### Calculated values of minimum direct gap and formation energy for crystals of space group R3m

Calculations with rev-vdW-DF2 in CP2K 2026.2 gave the minimum direct gap and formation energy of 9 crystals of space group R3m, which are listed in the table.

```
crystal	minimum direct gap (eV)	formation energy (eV/atom)
HgPb4Te4Se	0.8	-0.3427
CdPb4Te4Se	0.7	-0.4158
ScSbTeSe2	0.7	-0.9446
Ge4SnTe4S	0.6	-0.2161
GeSnTe2	0.6	-0.2208
ZnCd3Se3S	0.6	-0.6499
Al7Sb3As4	0.5	-0.3541
Ge2Bi2Te5	0.4	-0.1699
Zn2Cd2Te3Se	0.3	-0.4454
```

Sorting by the formation energy did not bring the minimum direct gap into any clear order here. The largest minimum direct gap in the table belonged to HgPb4Te4Se (0.8 eV), the smallest to Zn2Cd2Te3Se (0.3 eV).